### Band gaps of crystals that contain oxygen

The band gaps given here for 14 crystals that contain oxygen came from vdW-DF2 calculations run in SIESTA. The crystal structures had been relaxed with PBE before these calculations. The mean atomic mass was worked out from the formula and was not part of the computed results. Whether every crystal in this data set can be made was not shown by these calculations. Some are known only on paper.

| crystal | band gap (eV) | mean atomic mass (u) |
|---|---|---|
| CO2 (P3_121) | 6.17 | 14.67 |
| LiNiIO6 (P312) | 1.11 | 32.06 |
| SrLi2Nb2O7 (Cmcm) | 1.76 | 33.28 |
| ScNbO4 (P-4m2) | 1.86 | 33.64 |
| KNb2AlO6 (P4/mmm) | 0.00 | 34.79 |
| GeO2 (P3_121) | 2.84 | 34.88 |
| YTiO3 (cubic perovskite) | 0.00 | 36.95 |
| YNbO4 (P-4m2) | 1.66 | 40.97 |
| SrMoO4 (I4_1/a) | 3.56 | 41.26 |
| SrHfAl2O6 (Imm2) | 4.05 | 41.61 |
| K2TaNbO6 (P4mm) | 1.75 | 44.80 |
| LuNbO4 (P-4m2) | 1.43 | 55.31 |
| CsTiSeO (Pmm2) | 0.00 | 68.94 |
| LuTaO4 (P2/c) | 4.25 | 69.99 |

In this set, the band gap did not follow the mean atomic mass in any clear way. A close match in mean atomic mass (34.79 u for KNb2AlO6, 34.88 u for GeO2) did not carry over to the band gap, which was 0.00 eV and 2.84 eV respectively.